**Computed substitution energy, density of states near the Fermi level, change in volume per atom and distance to the site's neighbours of selected point defects in crystals that contain arsenic**

For 10 point defects in crystals that contain arsenic, the substitution energy, density of states near the Fermi level, change in volume per atom and distance to the site's neighbours were calculated with PBE using VASP, and the results are given below.

```
crystal,crystal structure,defect,substitution energy (eV),DOS within 0.4 eV of the Fermi level (states/eV per atom),change in volume (%),mean distance to neighbours (Å)
CrNiAs,P-62m,"Pb-doped, cell of 27 atoms",2.54,0.598,3.460,2.63
MoSiAs,P4/nmm,"Sb-doped, cell of 24 atoms",2.36,0.549,3.299,2.68
Li2Fe2AsP,P4mm,"C-doped, cell of 24 atoms",1.90,0.514,-1.484,1.88
ZrHfAs2,P-6m2,"Sn-doped, cell of 32 atoms",1.61,0.346,1.228,2.92
Cu4SbAs,P4mm,"P-doped, +2.25% biaxial strain in the (001) plane, cell of 24 atoms",0.16,0.327,-0.623,2.63
GaInSbAs,R3m,"Sn-doped, cell of 28 atoms",0.66,0.173,0.786,2.78
CuAsS,Pnma,"Al-doped, cell of 24 atoms",-0.43,0.165,-0.451,2.45
MgCuAs,P4/nmm,"Be-doped, cell of 24 atoms",0.86,0.145,-0.041,2.74
Ga2InSb2As,P3m1,"Sn-doped, cell of 24 atoms",0.53,0.132,-0.374,2.75
Ga4Sb3As,R3m,"S-doped, cell of 32 atoms",0.11,0.096,0.451,2.59
```

The density of states near the Fermi level and the substitution energy tend to rise together: a higher density of states near the Fermi level usually goes with a higher substitution energy. Compared with Be-doped MgCuAs, P-doped Cu4SbAs has a higher density of states near the Fermi level (0.327 states/eV per atom against 0.145 states/eV per atom) but a lower substitution energy (0.16 eV against 0.86 eV), which runs against the trend. Al-doped CuAsS and Sn-doped Ga2InSb2As form another exception: Al-doped CuAsS has the higher density of states near the Fermi level (0.165 states/eV per atom against 0.132 states/eV per atom), but its substitution energy of -0.43 eV is lower than the 0.53 eV of Sn-doped Ga2InSb2As. For the 3 crystals that contain copper, the mean substitution energy comes to 0.20 eV. The remaining crystals have a mean of 1.39 eV. Each defect is neutral, and its energy is calculated for atoms exchanged with the pure elements.